### Transverse speed of sound, lattice parameter b and volume per atom of crystals of space group P2/m

The table contains 6 crystals of space group P2/m together with their transverse speed of sound, lattice parameter b and volume per atom, which were calculated with LDA in CP2K.

```
crystal,transverse speed of sound (km/s),b (Å),volume per atom (Å³)
GeSn3,2.2,4.41,30.14
Sb4Te4SeS,2.0,4.16,29.00
Ge2Sn4Te3Se3,2.4,4.21,26.52
As4Te4SeS,2.1,3.90,25.04
Si3Ge,4.4,3.85,20.07
Sc2AlInN4,4.9,3.14,10.63
```

When the crystals were compared, those with a higher transverse speed of sound mostly had a smaller volume per atom. An exception to this was GeSn3: its transverse speed of sound (2.2 km/s) was higher than that of Sb4Te4SeS (2.0 km/s), but its volume per atom (30.14 Å³) was larger than that of Sb4Te4SeS (29.00 Å³). For the 3 crystals that contain selenium, the mean transverse speed of sound came to 2.2 km/s, compared with 3.8 km/s for all the others. Sc2AlInN4 had the highest transverse speed of sound of all the crystals, 4.9 km/s, whereas the transverse speed of sound of Sb4Te4SeS was the lowest, 2.0 km/s. The volumes from LDA were likely slightly too small, which would make the densities slightly too high.